This section reports the substitution energy and distance to the site's neighbours of 10 carbon-doped crystals that contain nitrogen. The values were calculated with VASP 6.6.1, using PBE.

| crystal | crystal structure | defect | substitution energy (eV) | mean distance to neighbours (Å) |
|---|---|---|---|---|
| Hf3Si3N8 | R3 | C-doped, cell of 28 atoms | 3.077 | 1.909 |
| V2SiS2N2 | P-6m2 | C-doped, −2.4% biaxial strain in the (0001) plane, cell of 28 atoms | 1.382 | 1.702 |
| Al2Ga3InN6 | Cm | C-doped, cell of 24 atoms | 3.396 | 2.046 |
| ScN | rock salt | C-doped, cell of 32 atoms | 3.764 | 2.278 |
| InN | zinc blende | C-doped, cell of 32 atoms | 2.815 | 2.189 |
| MgSnN2 | P-6m2 | C-doped, cell of 32 atoms | 3.662 | 2.234 |
| Si3Ge3N8 | R3 | C-doped, cell of 28 atoms | 2.491 | 1.874 |
| GaAlN2 | R3m | C-doped, cell of 28 atoms | 3.806 | 1.965 |
| YSc4N5 | R-3m | C-doped, cell of 30 atoms | 3.716 | 2.306 |
| Ge3N4 | P6_3/m | C-doped, cell of 28 atoms | 2.458 | 1.905 |

The lowest substitution energy was calculated for C-doped V2SiS2N2, 1.382 eV, whereas C-doped GaAlN2 reaches the highest substitution energy in the set, 3.806 eV. The substitution energies roughly follow the distances to the site's neighbours, with the higher substitution energies found mostly among the crystals of larger distance to the site's neighbours. Compare C-doped MgSnN2 and C-doped GaAlN2: the distance to the site's neighbours is larger for C-doped MgSnN2 (2.234 Å against 1.965 Å), whereas the substitution energy of C-doped MgSnN2 is lower (3.662 eV against 3.806 eV). This does not follow the tendency. The mean substitution energy is 2.317 eV among the 3 crystals that contain silicon and 3.374 eV among those that do not. All defects are taken as neutral. Their energies are given for exchange of atoms with the pure elements.